### How films that contain oxygen differ in ionisation energy, mean nearest-neighbour distance and surface energy

None of the values below were measured. The ionisation energy, mean nearest-neighbour distance and surface energy of these 14 films that contain oxygen were calculated with PBEsol in VASP.

\begin{tabular}{lrrrrr}
\hline
crystal & crystal structure & film & ionisation energy (eV) & mean nearest-neighbour distance (Å) & surface energy (J/m²) \\
\hline
Ag2O3(010) & Fdd2 & 9.6 Å & 6.59 & 1.967 & 1.16 \\
Mg3Zn2O5(010) & Immm & 6.4 Å & 5.17 & 2.100 & 0.91 \\
HfTiO4(100) & P-42\_1m & 4.7 Å & 7.81 & 1.855 & 1.01 \\
LaYO3(010) & P2\_1/m & 5.6 Å & 3.87 & 2.191 & 1.27 \\
Al2O3(001) & C2/m & 21.9 Å & 6.63 & 1.778 & 1.67 \\
ScTaO4(100) & I-4m2 & 5.9 Å & 6.34 & 1.931 & 1.04 \\
NaAgO2(100) & C2/m & 5.6 Å & 5.60 & 2.086 & 0.25 \\
LaTaO4(010) & Cmc2\_1 & 14.7 Å & 6.32 & 2.020 & 0.76 \\
SnO2(001) & P4\_2/mnm & 4.8 Å & 6.24 & 1.973 & 2.15 \\
MgZnO2(100) & Pmn2\_1 & 9.8 Å & 5.75 & 1.928 & 1.25 \\
GeO2(100) & P4\_12\_12 & 5.0 Å & 8.43 & 1.761 & 0.50 \\
MgO(10-10) & wurtzite & 14.3 Å & 5.46 & 1.942 & 1.41 \\
NaMoO2(11-20) & R-3m & 5.6 Å & 2.08 & 2.049 & 0.99 \\
LiIO3(10-10) & P6\_3 & 9.4 Å & 6.51 & 1.849 & 0.47 \\
\hline
\end{tabular}

Whatever connection there may be between surface energy and ionisation energy, it does not show up in these numbers. SnO2(001) tops the list for surface energy with 2.15 J/m², while NaAgO2(100) comes last with 0.25 J/m².